# Table of density and mean nearest-neighbour distance for crystals of the WC type

The table lists the density and mean nearest-neighbour distance of 11 crystals of the WC type, all calculated with AM05 in VASP.

```
crystal  density (g/cm³)  mean nearest-neighbour distance (Å)
PtRu               17.44                                2.691
TaN                15.27                                2.214
TaC                14.21                                2.254
MoC                 8.87                                2.177
NbN                 8.23                                2.226
NbC                 7.61                                2.265
MoP                 7.51                                2.433
CrN                 7.02                                1.997
GaN                 7.01                                2.154
AlCu                5.68                                2.573
TiAl                3.84                                2.835
```

No crystal in the table had a mean nearest-neighbour distance above that of TiAl, which was 2.835 Å, or below that of CrN, which was 1.997 Å. Within this table, no clear connection was found between the density of a crystal and its mean nearest-neighbour distance.